This entry collects transverse speed of sound, volume per atom and longitudinal speed of sound for 11 crystals of four elements. None of the values is measured: I calculated all of them in UPET with PET-OMAD-S.

```
crystal,structure,transverse speed of sound (km/s),volume per atom (Å³),longitudinal speed of sound (km/s)
YSc2Ga2N5,R3m,3.690,11.045,7.17
Al5SbAs3P,Cm,3.112,23.457,5.57
Ta2NbAl2W3,C2,2.571,16.073,4.84
GaInAsP,Pm,2.546,23.961,4.62
Al8Bi2SbAs5,I-42m,2.551,25.647,4.59
ZnBeTeSe,I-4m2,2.487,22.219,4.44
NaSc2AgTe4,P4/mmm,2.066,25.619,3.87
Cd6Sn2TeSe7,Pm,1.927,23.870,3.68
Ga2In3Sb4As,R3m,1.990,30.856,3.64
KLiHgTe2,I-4m2,1.123,29.858,2.30
Hg2BiSbAs2,Pc,1.001,26.741,1.89
```

No crystal here exceeds the volume per atom of Ga2In3Sb4As, which is 30.856 Å³, and none falls below that of YSc2Ga2N5, which is 11.045 Å³. On the whole, the longitudinal speed of sound is lower where the volume per atom is larger. The longitudinal speed of sound of Al8Bi2SbAs5 is higher than that of Cd6Sn2TeSe7 (4.59 km/s against 3.68 km/s), even though Al8Bi2SbAs5 has the larger volume per atom (25.647 Å³ against 23.870 Å³). I also find the tendency broken by GaInAsP and ZnBeTeSe. The volume per atom of GaInAsP is larger, 23.961 Å³ compared with 22.219 Å³ for ZnBeTeSe, but its longitudinal speed of sound is higher, at 4.62 km/s against 4.44 km/s.